For 9 crystals that contain indium, the band gaps were calculated with GPAW at the HSE06@PBE level and are given in the table. The geometries were taken from earlier relaxations with PBE. Values of the mean atomic mass follow from the composition and were not obtained from the calculations.

```
crystal     structure  band gap (eV)  mean atomic mass (u)
In6AsP5          Pmm2            0.8                  76.6
AlIn2As2P          Cm            1.1                  72.9
TaInSn2O6      P4/mmm            2.7                  62.9
In2Cd3GeO8         Cm            1.7                  54.8
Al3InAs2P2       Fmm2            1.9                  50.9
AlGaIn2N4        Ama2            1.7                  47.8
InAlN2         Pmc2_1            2.3                  42.5
LaIn3B4O12        R32            4.9                  35.9
InBO3            R-3c            4.3                  34.7
```

- There is a tendency for the band gap to be smaller in crystals whose mean atomic mass is higher.
- The trend is broken by TaInSn2O6 and AlGaIn2N4. With 62.9 u, TaInSn2O6 has a higher mean atomic mass than AlGaIn2N4 with 47.8 u, but the band gap of TaInSn2O6 (2.7 eV) is larger than that of AlGaIn2N4 (1.7 eV).
- The mean band gap is 3.4 eV for the 4 crystals that contain oxygen and 1.6 eV for all other crystals in the table.
- The band gap ranges from 0.8 eV for In6AsP5 to 4.9 eV for LaIn3B4O12.